Listed below are 18 crystals that contain cadmium with their band gap and effective hole mass, calculated in SIESTA 5.4.2 at the vdW-DF-C09 level.

| crystal | structure | band gap (eV) | hole mass (mₑ) |
|---|---|---|---|
| Cd4HgSe5 | Cm | 0.3 | 0.1 |
| Cd4HgTe5 | Cm | 0.5 | 0.1 |
| Cd3TeSe2 | I-4m2 | 0.5 | 0.1 |
| MgZnCd2Te4 | Cm | 1.1 | 0.2 |
| Cd4HgS5 | Cm | 0.8 | 0.2 |
| MgZnCd2Se4 | Cm | 1.1 | 0.3 |
| Cd2SeS | P3m1 | 0.7 | 0.3 |
| CdS | P6_3mc | 1.2 | 0.3 |
| Cd5SeS4 | R3m | 0.8 | 0.3 |
| Mg2Zn2CdSe5 | Imm2 | 1.5 | 0.4 |
| MgZnCd2S4 | Cm | 1.7 | 0.4 |
| CdZnS2 | P3m1 | 1.3 | 0.5 |
| MgZn2CdO4 | Pm | 0.9 | 0.5 |
| CaZn2CdO4 | Amm2 | 0.9 | 0.6 |
| Mg4CdS5 | I-4m2 | 2.7 | 0.7 |
| HfCdMoO6 | P312 | 2.0 | 1.1 |
| CdTiO3 | I4/mcm | 1.8 | 1.7 |
| CdF2 | fluorite | 2.9 | 2.7 |

In most cases, a larger band gap goes with a larger effective hole mass. CdS and MgZn2CdO4 depart from this tendency. The band gap of CdS is larger (1.2 eV against 0.9 eV), but its effective hole mass is smaller (0.3 mₑ against 0.5 mₑ).